I've put the minimum direct gap, surface energy, electron affinity and mean nearest-neighbour distance of 7 films that contain oxygen into the table below. The figures come from PBEsol calculations run in VASP.

| crystal | crystal structure | film | minimum direct gap (eV) | surface energy (J/m²) | electron affinity (eV) | mean nearest-neighbour distance (Å) |
|---|---|---|---|---|---|---|
| HfSnO4(010) | Cmmm | 10.2 Å | 1.4 | 1.379 | 5.688 | 2.02 |
| Mg3Zn2HgO6(100) | C2 | 9.8 Å | 1.4 | 1.126 | 4.608 | 1.95 |
| ZrTiO4(100) | Pmma | 7.8 Å | 2.9 | 0.761 | 4.301 | 1.92 |
| MgWO4(110) | I4_1/amd | 7.1 Å | 3.8 | 0.652 | 3.399 | 1.83 |
| TiZnO3(0001) | R-3 | 4.6 Å | 3.1 | 0.676 | 3.260 | 1.88 |
| ZrO2(010) | Pnma | 6.8 Å | 3.5 | 1.521 | 2.270 | 2.02 |
| SrLaGaO4(100) | I4mm | 3.8 Å | 3.0 | 0.929 | 1.812 | 2.10 |

Of all the crystals here, ZrO2(010) has the highest surface energy (1.521 J/m²) and MgWO4(110) the lowest (0.652 J/m²). There is a general tendency for the mean nearest-neighbour distance to be larger where the surface energy is higher. HfSnO4(010) goes against this: its surface energy is higher than that of SrLaGaO4(100) (1.379 J/m² against 0.929 J/m²), yet its mean nearest-neighbour distance is smaller (2.02 Å against 2.10 Å).